### Calculated density, maximum zone-centre phonon frequency without LO shift and minimum optical phonon frequency of crystals of space group R3m that contain tin

In the table, 13 crystals of space group R3m that contain tin are given with their density, maximum zone-centre phonon frequency without LO shift and minimum optical phonon frequency, which were obtained from PET-OMat-S calculations in UPET.

| crystal | density (g/cm³) | max. phonon at Γ, no LO shift (cm⁻¹) | min. optical phonon at Γ (cm⁻¹) |
|---|---|---|---|
| Hg4SnTeSe4 | 8.7 | 143.7 | -61.4 |
| Cd4SnTeSe4 | 6.6 | 152.1 | -30.2 |
| NiCu4AgSn2 | 9.1 | 192.7 | 24.9 |
| CoCuAgSn | 9.2 | 194.8 | -32.4 |
| Ni3PtSn4 | 9.8 | 202.5 | -79.0 |
| Ni4CuAgSn2 | 9.4 | 214.2 | 39.2 |
| Ni3IrSn4 | 10.0 | 216.4 | -77.7 |
| Sc2Ni2SnSe | 6.1 | 249.2 | 97.3 |
| Si5Sn3 | 4.0 | 449.1 | 46.5 |
| Si7Sn | 3.0 | 488.1 | 58.9 |
| Si6SnC | 3.3 | 567.3 | 104.5 |
| GeSnN2 | 5.1 | 775.6 | 87.1 |
| GeSnC3 | 5.9 | 1039.8 | 65.6 |

Among the listed crystals, the minimum optical phonon frequency is highest for Si6SnC, at 104.5 cm⁻¹, and lowest for Ni3PtSn4, at -79.0 cm⁻¹. Minimum optical phonon frequency and density tend to run in opposite directions: where the minimum optical phonon frequency is higher, the density is mostly lower. An exception is found for Ni4CuAgSn2 and Hg4SnTeSe4: the minimum optical phonon frequency of Ni4CuAgSn2 is higher (39.2 cm⁻¹ against -61.4 cm⁻¹), yet its density is higher (9.4 g/cm³ against 8.7 g/cm³). The mean minimum optical phonon frequency is 70.0 cm⁻¹ for the 3 crystals that contain silicon and 3.3 cm⁻¹ for all others. Imaginary phonon frequencies are given as negative values in this table, and their presence indicates that the structure is not stable as it stands. It should be kept in mind that some of these crystals exist only on paper. Calculations of this kind do not establish whether they can be made.